Point defects in crystals that contain arsenic: change in volume per atom, distance to the site's neighbours and density of states near the Fermi level

The table holds 10 point defects in crystals that contain arsenic. It lists their change in volume per atom, distance to the site's neighbours and density of states near the Fermi level. VASP 6.6.1 was used to compute these with PBEsol.

| crystal | crystal structure | defect | change in volume (%) | mean distance to neighbours (Å) | DOS within 0.4 eV of the Fermi level (states/eV per atom) |
|---|---|---|---|---|---|
| BaFe2AsP | I4mm | Sr-doped, cell of 25 atoms | −1.3 | 3.5756 | 0.698 |
| Na2Mn2AsP | P4mm | O-doped, cell of 24 atoms | 1.3 | 1.9559 | 0.569 |
| FeNiAs4 | R-3m | Co-doped, cell of 24 atoms | 0.2 | 2.4707 | 0.554 |
| Pd2As | P-62m | 11.1% Ge | −0.6 | 2.6073 | 0.485 |
| ZrCuSiAs | P4/nmm | 25% Ni | −1.3 | 2.6842 | 0.345 |
| Al4In2As5P | P3m1 | Be-doped, cell of 36 atoms | −1.1 | 2.5792 | 0.338 |
| LaAs | rock salt | Zr-doped, cell of 54 atoms | −1.4 | 2.8538 | 0.160 |
| Na2Zn2SbAs | P4mm | 25% Li | −1.1 | 2.6765 | 0.156 |
| Ga2AsN | P3m1 | 16.7% O | 1.5 | 2.0944 | 0.146 |
| In2AsN | P3m1 | 5.56% Cd | −0.3 | 2.3603 | 0.138 |

The change in volume per atom mostly falls as the distance to the site's neighbours grows. A few crystals may break this pattern. Compare Sr-doped BaFe2AsP with Zr-doped LaAs. The distance to the site's neighbours is larger for Sr-doped BaFe2AsP, at 3.5756 Å against 2.8538 Å. The change in volume per atom of Sr-doped BaFe2AsP, −1.3 %, is nevertheless larger than that of Zr-doped LaAs, −1.4 %. Sr-doped BaFe2AsP has the largest distance to the site's neighbours in the table, at 3.5756 Å. O-doped Na2Mn2AsP has the smallest, at 1.9559 Å.